The table lists the Grüneisen parameter, effective electron mass and linear thermal expansion coefficient at 300 K of 8 crystals of two elements, calculated with PBE in VASP.

```
crystal,structure,Grüneisen parameter at 300 K,electron mass (mₑ),linear thermal expansion at 300 K (×10⁻⁶/K)
SrTe,rock salt,1.503,0.36,16.56
SrSe,rock salt,1.498,0.39,15.58
BaSe,rock salt,1.516,0.42,15.48
SrS,rock salt,1.497,0.42,14.51
ZnTe,zinc blende,0.966,0.08,10.04
InP,zinc blende,0.706,0.04,5.66
SiC,zinc blende,0.735,0.29,2.51
BN,zinc blende,0.856,0.39,1.75
```

Crystals with a larger Grüneisen parameter tend to have a larger effective electron mass as well. The trend does not hold for SrTe and SrS. Although the Grüneisen parameter of SrTe is larger (1.503 compared with 1.497), its effective electron mass is smaller, at 0.36 mₑ against 0.42 mₑ.